Table of elastic constant C44, shear modulus and volume per atom for crystals of space group P3m1

Below you find the elastic constant C44, shear modulus and volume per atom of 17 crystals of space group P3m1. None of these values were measured. They were calculated with PBE in GPAW 26.7.0.

```
crystal     C44 (GPa)  shear modulus (GPa)  volume per atom (Å³)
ScGaInN3        92.52                  107                 11.40
TiSiC2          66.73                   80                 11.87
LiGaSeS         14.47                   23                 18.26
AlGaBAs3        42.97                   48                 20.48
AlInBAs3        33.44                   35                 22.16
Si3Sn           36.28                   44                 23.97
Al2InAs3        30.08                   34                 25.40
AlGaInAs3       30.12                   33                 25.60
AlInAs2         25.49                   31                 26.34
Zn2CdTeSe2      17.71                   21                 27.45
In2AsP          22.94                   27                 27.84
MgZnBeTe3       16.43                   20                 28.66
ZnBeCdTe3       18.57                   21                 29.13
ZnBeHgTe3       18.44                   20                 29.33
Cd2TeSe         11.80                   14                 32.68
Cd2HgTe3         9.70                   12                 36.15
HgCdTe2         10.91                   13                 36.35
```

There is a tendency in the table. Crystals with a higher elastic constant C44 generally show a higher shear modulus. It holds for most crystals, but not necessarily for all. Here is one exception. The elastic constant C44 of ZnBeHgTe3 is 18.44 GPa, and that of LiGaSeS is 14.47 GPa. So ZnBeHgTe3 has the higher elastic constant C44. But the shear modulus of ZnBeHgTe3 is lower: 20 GPa, compared with 23 GPa for LiGaSeS. The elastic constant C44 is highest for ScGaInN3. Its value is 92.52 GPa. The elastic constant C44 is lowest for Cd2HgTe3. Its value is 9.70 GPa. Let us compare averages. The 7 crystals that contain tellurium have a mean elastic constant C44 of 14.79 GPa. The rest have a mean elastic constant C44 of 39.50 GPa.